I ran HSE06@PBE calculations in GPAW 26.7.0 for 13 films with (010) faces, and the table collects the resulting minimum direct gap, electron affinity and ionisation energy. Before these calculations, I had relaxed the crystal structures with r2SCAN.

```
crystal          crystal structure    film  minimum direct gap (eV)  electron affinity (eV)  ionisation energy (eV)
ZrHfO4(010)                   Pmmn   7.1 Å                      5.5                    1.61                   7.065
CaCl2(010)                    Pnnm   6.5 Å                      6.7                    2.07                   8.758
HgP4(010)                   P2_1/c   7.8 Å                      1.2                    4.19                   5.237
MgPbS2(010)                   Pmmn  11.4 Å                      2.5                    2.82                   4.991
ZrO2(010)                   P2_1/c   5.2 Å                      3.7                    1.37                   5.043
Cd3SeS2(010)                  Imm2  12.6 Å                      2.1                    4.31                   6.378
Al4GaSb4As(010)                 Cm   4.3 Å                      2.1                    3.48                   5.541
ZrGeO4(010)                   Cmmm  10.0 Å                      2.7                    5.58                   8.110
SiGeO4(010)                     Pc  21.2 Å                      5.0                    4.45                   9.391
HfO2(010)                   Pca2_1   5.0 Å                      5.4                    3.07                   8.362
Ta2O5(010)                    Cmmm  13.1 Å                      3.9                    3.98                   6.822
Sr3As4(010)                   Fdd2   8.9 Å                      1.4                    2.38                   3.616
AlIn2P3(010)                    Cc   7.0 Å                      2.2                    3.54                   5.791
```

CaCl2(010) has the largest minimum direct gap here (6.7 eV), while HgP4(010) sits at the other end with 1.2 eV. I see a general tendency for the minimum direct gap to be larger when the ionisation energy is higher. It is a tendency, not a law. The rule does not hold for Cd3SeS2(010) compared with ZrO2(010). Its ionisation energy is higher (6.378 eV versus 5.043 eV), but its minimum direct gap is smaller (2.1 eV versus 3.7 eV). A second exception involves Al4GaSb4As(010) and MgPbS2(010): Al4GaSb4As(010) has the higher ionisation energy (5.541 eV against 4.991 eV), yet its minimum direct gap of 2.1 eV is smaller than the 2.5 eV of MgPbS2(010). Splitting the table in two, I get a mean minimum direct gap of 4.4 eV for the 6 crystals that contain oxygen and of 2.6 eV for the rest.